### Log entry, films that contain oxygen: mean nearest-neighbour distance and surface energy

Below are calculated mean nearest-neighbour distance and surface energy for 9 films that contain oxygen. The method throughout is SevenNet-0+D3(BJ), and the code is SevenNet 0.13.0.

| crystal | crystal structure | film | mean nearest-neighbour distance (Å) | surface energy (J/m²) |
|---|---|---|---|---|
| GeO2(0001) | P3_221 | 9.5 Å | 1.75 | 0.903 |
| ScVO4(001) | I4_1/a | 10.6 Å | 1.82 | 0.715 |
| TiO2(100) | P4_2/mnm | 11.6 Å | 1.88 | 1.027 |
| Ta2O5(010) | Cmmm | 19.5 Å | 1.94 | 0.849 |
| InGaZnO4(11-20) | R3m | 6.7 Å | 1.95 | 1.187 |
| Au2O3(010) | Fdd2 | 6.4 Å | 1.99 | 0.992 |
| ZrHfO4(010) | P2_1/m | 7.1 Å | 2.04 | 1.363 |
| ZrO2(001) | I4_1/amd | 8.1 Å | 2.09 | 1.319 |
| ZrSO(001) | P2_13 | 11.3 Å | 2.21 | 1.664 |

The highest surface energy belongs to ZrSO(001), with 1.664 J/m², and the lowest surface energy to ScVO4(001), with 0.715 J/m². The surface energy and the mean nearest-neighbour distance mostly rise together here, with a few crystals out of step. An exception to watch for is GeO2(0001). Its surface energy of 0.903 J/m² is above the 0.715 J/m² of ScVO4(001), and still its mean nearest-neighbour distance (1.75 Å) is smaller than that of ScVO4(001) (1.82 Å). The mean surface energy is 1.449 J/m² among the 3 crystals that contain zirconium and 0.946 J/m² among the rest.